The table lists mean nearest-neighbour distance, formation energy and density for 20 crystals that contain titanium, all calculated with PBE in VASP.

```
crystal     structure  mean nearest-neighbour distance (Å)  formation energy (eV/atom)  density (g/cm³)
TiO2         P4_2/nmc                               1.8952                      -2.932            4.333
ZrTiGe2O8          P2                               1.9296                      -2.359            4.746
La2TiFeO6        Amm2                               1.9460                      -2.766            3.897
TiSn3O8           R-3                               2.0368                      -1.858            6.635
ScTi2AgO6       I-42m                               2.0484                      -2.570            5.174
La3TiAl2O9     P4/mmm                               2.0697                      -3.255            6.350
Ti2HgC2          P4mm                               2.1107                      -0.005            6.164
ZrHfTi2N4        P4mm                               2.1191                      -1.710            8.023
Ti4CN3           C2/m                               2.1239                      -1.551            5.236
ZrHfTi6N8        Amm2                               2.1372                      -1.711            6.759
La3Ti2N3O4       Immm                               2.1553                      -2.507            6.351
TiNb2MoN4       P-3m1                               2.1842                      -0.977            7.669
Ba2HfTiO6      P4/mmm                               2.1964                      -3.223            7.075
TiNb2CN2        P-6m2                               2.2068                      -0.938            7.018
TiNb2C       P6_3/mmc                               2.3895                      -0.317            6.726
TiS           WC type                               2.4798                      -1.477            4.460
TiCo          WC type                               2.5166                      -0.031            6.536
TiRu4Mo3         Cmmm                               2.6019                      -0.156           10.408
TiNi        CsCl type                               2.6076                      -0.354            6.482
TiAl5           P-62m                               2.8380                      -0.071            3.059
```

A tendency is clear: where the formation energy is higher, the mean nearest-neighbour distance is mostly larger too. Against the trend, the mean nearest-neighbour distance of Ti2HgC2 (2.1107 Å) is smaller than that of TiS (2.4798 Å), even though the formation energy of Ti2HgC2 is higher, -0.005 eV/atom against -1.477 eV/atom.